## Calculated band gap and electron affinity for films with (100) faces that contain arsenic

Below you will find band gap and electron affinity of 6 films with (100) faces that contain arsenic. The numbers come from PBE calculations run in Quantum ESPRESSO 7.5. Structural relaxation was done separately and earlier, with PBEsol.

\begin{tabular}{lrrrr}
\hline
crystal & crystal structure & film & band gap (eV) & electron affinity (eV) \\
\hline
In5As2P3(100) & I-4m2 & 8.4 Å & 1.074 & 3.97 \\
NaLiAsPN4(100) & I-4 & 12.4 Å & 1.189 & 3.30 \\
Si2Ge2AsN3O2(100) & – & 10 Å, As at the surface & 1.461 & 3.81 \\
Al3BiAs2(100) & I-4m2 & 4.2 Å & 1.032 & 3.55 \\
AlGaInAs3(100) & Imm2 & 8.2 Å & 0.955 & 4.01 \\
Al5Sb3As2(100) & I-4m2 & 8.5 Å & 0.700 & 4.18 \\
\hline
\end{tabular}

The electron affinity is largest for Al5Sb3As2(100), at 4.18 eV, and smallest for NaLiAsPN4(100), at 3.30 eV. Sorting by band gap mostly sorts by electron affinity in reverse: crystals with a larger band gap generally show a smaller electron affinity. The trend breaks for In5As2P3(100) and Al3BiAs2(100). With 1.074 eV against 1.032 eV, the band gap of In5As2P3(100) is larger, while its electron affinity of 3.97 eV is larger than the 3.55 eV of Al3BiAs2(100).